This table gives the lattice parameter b and Fermi velocity of 8 crystals of space group Cmm2. The values come from PBEsol calculations run in Quantum ESPRESSO 7.5.

```json
[
  {"crystal": "TiTaMo2", "b (Å)": 4.5515, "mean Fermi velocity (×10⁵ m/s)": 3.8},
  {"crystal": "TaWMo2", "b (Å)": 4.5011, "mean Fermi velocity (×10⁵ m/s)": 7.1},
  {"crystal": "TaNbMo2", "b (Å)": 4.5735, "mean Fermi velocity (×10⁵ m/s)": 6.2},
  {"crystal": "TiTaW2", "b (Å)": 4.5345, "mean Fermi velocity (×10⁵ m/s)": 3.6},
  {"crystal": "TaAgW2", "b (Å)": 4.4405, "mean Fermi velocity (×10⁵ m/s)": 4.9},
  {"crystal": "TaNbW2", "b (Å)": 4.5528, "mean Fermi velocity (×10⁵ m/s)": 5.9},
  {"crystal": "NbW2Mo", "b (Å)": 4.4938, "mean Fermi velocity (×10⁵ m/s)": 7.3},
  {"crystal": "TaW2Mo", "b (Å)": 4.5095, "mean Fermi velocity (×10⁵ m/s)": 7.4}
]
```

No clear link between the Fermi velocity and the lattice parameter b appears in these data. A mean Fermi velocity of 6.4 ×10⁵ m/s holds for the 5 crystals that contain molybdenum. The remaining crystals give a mean of 4.8 ×10⁵ m/s. The highest Fermi velocity in the table belongs to TaW2Mo, at 7.4 ×10⁵ m/s. The lowest belongs to TiTaW2, at 3.6 ×10⁵ m/s.